The minimum direct gaps shown here for 7 crystals of three elements are calculated values. SIESTA 5.4.2 was used, with revPBE+D3 as the method. The calculations were done on structures that had previously been relaxed with PBE+D3(BJ). The mean atomic mass is not a calculated result but follows from the formula.

| crystal | minimum direct gap (eV) | mean atomic mass (u) |
|---|---|---|
| Bi4SeS5 (Pm) | 0.54 | 107.5 |
| Sb4Te3S3 (Cm) | 0.30 | 96.6 |
| Sn3Se2S4 (P-3m1) | 1.25 | 71.4 |
| Ga8Se5S3 (Cm) | 1.23 | 65.6 |
| Ga2SeS (P3m1) | 1.30 | 62.6 |
| MgSn5O6 (P4mm) | 1.56 | 59.5 |
| ZnSnF6 (Pm) | 1.63 | 37.3 |

Crystals with a higher mean atomic mass tend to have a smaller minimum direct gap. An exception is found for Bi4SeS5 and Sb4Te3S3: the mean atomic mass of Bi4SeS5 is higher (107.5 u against 96.6 u), yet its minimum direct gap is larger (0.54 eV against 0.30 eV). The 3 crystals that contain tin have a mean minimum direct gap of 1.48 eV, the others one of 0.84 eV.